This table gathers calculated values of distance to the site's neighbours and change in volume per atom for 9 point defects in crystals that contain hafnium. The calculations used PBE+D3(BJ) and were run in GPAW.

| crystal | crystal structure | defect | mean distance to neighbours (Å) | change in volume (%) |
|---|---|---|---|---|
| HfS2 | CdI2 type | 8.33% N, +3% biaxial strain in the (0001) plane | 2.07 | -2.8 |
| HfPtTeSe3 | P3m1 | 16.7% P, −1% biaxial strain in the (0001) plane | 2.40 | -1.3 |
| Hf2SeS3 | P3m1 | P-doped, cell of 24 atoms | 2.57 | -1.6 |
| HfSnS4 | P3m1 | 25% P | 2.69 | -1.7 |
| HfSe2 | CdI2 type | Lu-doped, cell of 27 atoms | 2.75 | 0.1 |
| HfSeS | P3m1 | 20% As | 2.79 | -1.8 |
| ZrHfTeSe3 | Pm | In-doped, cell of 24 atoms | 2.80 | 0.6 |
| HfSn4S10 | P-3m1 | 10% Sb | 3.05 | 2.4 |
| Zr2HfSeS5 | P3m1 | Bi-doped, cell of 36 atoms | 3.11 | 0.5 |

The distance to the site's neighbours is largest for Bi-doped Zr2HfSeS5 (3.11 Å) and smallest for HfS2 with 8.33% N (2.07 Å). The distance to the site's neighbours and the change in volume per atom broadly rise together: where the distance to the site's neighbours is larger, the change in volume per atom is mostly larger. HfSeS with 20% As and HfPtTeSe3 with 16.7% P go against this trend: HfSeS with 20% As has the larger distance to the site's neighbours of the two (2.79 Å against 2.40 Å), yet its change in volume per atom is smaller (-1.8 % against -1.3 %).